Calculated longitudinal speed of sound and volume per atom for crystals of three elements

For 10 crystals of three elements I calculated the longitudinal speed of sound and volume per atom with PET-OMAD-S, using UPET 0.3.1, and collected the results below.

| crystal | structure | longitudinal speed of sound (km/s) | volume per atom (Å³) |
|---|---|---|---|
| Si8GeSn | R3m | 6.4 | 21.509 |
| BaSrAl8 | C2/m | 4.9 | 22.346 |
| TaNbSb2 | P1 | 4.7 | 20.722 |
| MgZnS2 | P-4m2 | 5.6 | 20.845 |
| WSiC2 | P6_3mc | 6.2 | 11.505 |
| Al2CuRu3 | P-3m1 | 6.0 | 12.915 |
| GaIn2P3 | P3m1 | 5.0 | 23.645 |
| Al8Sb7As | Fmm2 | 4.7 | 28.260 |
| Pb7SeS6 | C2/m | 3.3 | 26.106 |
| NbWO4 | Cmmm | 7.1 | 11.326 |

The largest volume per atom belongs to Al8Sb7As (28.260 Å³), the smallest to NbWO4 (11.326 Å³). There is a rough inverse trend. A larger volume per atom usually comes with a lower longitudinal speed of sound. This does not hold for GaIn2P3 and TaNbSb2, though: the volume per atom of GaIn2P3 is larger (23.645 Å³ compared with 20.722 Å³), yet its longitudinal speed of sound is higher than that of TaNbSb2 (5.0 km/s compared with 4.7 km/s).